For 13 crystals that contain silicon we have calculated the bulk modulus, minimum optical phonon frequency and elastic constant C13 with PET-OMAD-S, using UPET, and the results are collected in the following table.

| crystal | bulk modulus (GPa) | min. optical phonon at Γ (cm⁻¹) | C13 (GPa) |
|---|---|---|---|
| SnSiO4 (I4_1/a) | 199 | 154 | 136.9 |
| HfNi2Si2 (I4/mmm) | 176 | 142 | 148.6 |
| SrMg4Si3 (P4/mmm) | 52 | 104 | 30.4 |
| Ca2Mg3Si (R-3m) | 36 | 102 | 22.4 |
| Si3GeSnC3 (R3m) | 138 | 88 | 81.9 |
| Y3Si2Br (P-3m1) | 44 | 86 | 24.5 |
| HfV4Si3 (I4/mcm) | 171 | 84 | 86.2 |
| LuRu2Si2 (I4/mmm) | 159 | 79 | 114.4 |
| ZnSiAs2 (I-42d) | 71 | 78 | 52.0 |
| SiGePbC (R3m) | 78 | 74 | 41.0 |
| SrCd2Si2 (I4/mmm) | 60 | 52 | 48.6 |
| Cu2HgSiS4 (I-42m) | 81 | 43 | 68.7 |
| SiPb9 (R3m) | 31 | 12 | 22.2 |

The elastic constant C13 is highest for HfNi2Si2, where it reaches 148.6 GPa, and lowest for SiPb9, where it comes to 22.2 GPa. On the whole, crystals with a higher elastic constant C13 also tend to have a higher bulk modulus, although the trend is not without exceptions. HfNi2Si2 is one case that doesn't fit. Its elastic constant C13 of 148.6 GPa is higher than the 136.9 GPa of SnSiO4. Its bulk modulus of 176 GPa is lower than the 199 GPa of SnSiO4.